Calculated minimum optical phonon frequency, transverse speed of sound and formation energy for a set of crystals that contain cobalt

The following table reports calculated values of the minimum optical phonon frequency, transverse speed of sound and formation energy for 16 crystals that contain cobalt, obtained at the SevenNet-l3i5 level in SevenNet. Mean atomic masses are included for reference and follow from the formulas rather than from any calculation.

| crystal | structure | mean atomic mass (u) | min. optical phonon at Γ (cm⁻¹) | transverse speed of sound (km/s) | formation energy (eV/atom) |
|---|---|---|---|---|---|
| Co3Cu2 | C2/m | 60.8 | 158.2 | 2.9 | 0.096 |
| InCoAu2 | P3m1 | 141.9 | 33.5 | 0.9 | 0.263 |
| Co6Cu | R-3m | 59.6 | 53.9 | 2.8 | 0.014 |
| Sc2CoGeN4 | P-6m2 | 34.7 | 69.5 | 2.7 | -0.611 |
| Co2NiCu | I4/mmm | 60.0 | 185.6 | 3.1 | 0.050 |
| Co2NiPt | P4/mmm | 92.9 | 61.5 | 2.8 | -0.089 |
| FeCoNiPd | P2/m | 70.0 | -64.9 | 2.6 | 0.044 |
| Al2Co9Ge | P-3m1 | 54.7 | 80.7 | 2.5 | -0.195 |
| Mg11Co2 | I-43m | 29.6 | 69.9 | 2.5 | 0.051 |
| Fe3Co3Ni4Pd2 | Cm | 66.0 | 68.5 | 2.8 | 0.114 |
| Ti3NbCo8 | R3m | 59.0 | 49.0 | 2.8 | -0.315 |
| MnAlCoCu | P4mm | 51.1 | 164.5 | 2.8 | -0.182 |
| CoCu5Sn6 | R-3 | 90.7 | 48.1 | 1.5 | -0.026 |
| EuAl9CoPd | P-6m2 | 46.7 | 29.9 | 2.4 | -0.442 |
| Co3Ni5Si8 | Pm | 43.4 | 95.8 | 2.8 | -0.530 |
| Al3Co | Cu3Au type | 35.0 | 142.7 | 3.3 | -0.265 |

The highest minimum optical phonon frequency in the set belongs to Co2NiCu (185.6 cm⁻¹), and the lowest to FeCoNiPd (-64.9 cm⁻¹). On the whole, the minimum optical phonon frequency and the transverse speed of sound rise together: where the minimum optical phonon frequency is higher, the transverse speed of sound is usually higher too. One pair that goes against it is Al2Co9Ge and Ti3NbCo8. Although Al2Co9Ge has the higher minimum optical phonon frequency, 80.7 cm⁻¹ compared with 49.0 cm⁻¹, its transverse speed of sound of 2.5 km/s is lower than the 2.8 km/s of Ti3NbCo8. Averaged over the 3 crystals that contain palladium, the minimum optical phonon frequency is 11.2 cm⁻¹, while the other crystals average 93.3 cm⁻¹. Although the minimum optical phonon frequencies of Ti3NbCo8 (49.0 cm⁻¹) and CoCu5Sn6 (48.1 cm⁻¹) are almost equal, their transverse speeds of sound differ markedly, at 2.8 km/s and 1.5 km/s. In the table of phonon frequencies, negative values denote imaginary frequencies, and their presence indicates that the structure is not stable in this form.